### Calculated values: band gap, volume per atom and density of crystals that contain chlorine

Listed here are the band gap, volume per atom and density of 18 crystals that contain chlorine. Each value was computed with PBEsol in VASP 6.6.1.

| crystal | structure | band gap (eV) | volume per atom (Å³) | density (g/cm³) |
|---|---|---|---|---|
| CrP4H12ICl2 | C2/m | 1.1 | 17.749 | 1.80 |
| Na2LiSc3N3Cl3 | Cm | 3.4 | 15.375 | 3.03 |
| CsNaSn2Cl6 | P4/mmm | 0.5 | 32.891 | 3.06 |
| CsMgCl3 | R-3m | 5.0 | 26.800 | 3.27 |
| Cs4GaPCl12 | R-3m | 0.7 | 29.651 | 3.29 |
| K2YAuCl6 | Fm-3m | 2.1 | 28.897 | 3.31 |
| Li2ICl | P4/mmm | 4.4 | 21.534 | 3.40 |
| Ba2MgI2Cl4 | I4/mmm | 3.6 | 36.219 | 3.54 |
| Cs4SnPbCl12 | P4/mmm | 1.6 | 31.094 | 3.81 |
| CsCuCl3 | P6_3/mmc | 0.0 | 25.455 | 3.95 |
| TlBiCl4 | Cmmm | 1.5 | 34.358 | 4.47 |
| ScV2N2Cl | P-6m2 | 0.0 | 11.939 | 4.88 |
| TaAlP2Cl2 | P2/m | 0.0 | 18.304 | 5.15 |
| Co2PCl | P3m1 | 0.0 | 14.029 | 5.45 |
| La2MnN2Cl2 | I4/mmm | 0.0 | 17.315 | 5.91 |
| NiAgPCl | R3m | 0.0 | 16.324 | 5.92 |
| LuYPCl | R3m | 0.0 | 21.167 | 6.48 |
| Ag3ClF2 | I4/mmm | 0.0 | 16.496 | 6.66 |

Most pairs of crystals follow one pattern. The one with the higher density has the smaller band gap. Compare Li2ICl and CrP4H12ICl2. The density is higher for Li2ICl (3.40 g/cm³) than for CrP4H12ICl2 (1.80 g/cm³). The band gap is larger for Li2ICl (4.4 eV) than for CrP4H12ICl2 (1.1 eV). Of these crystals, 3 contain iodine. Their mean band gap is 3.0 eV, against 1.0 eV for the others.

Band gaps from PBEsol are usually smaller than measured ones. These calculations do not tell whether each crystal can be made. Some of them exist only on paper.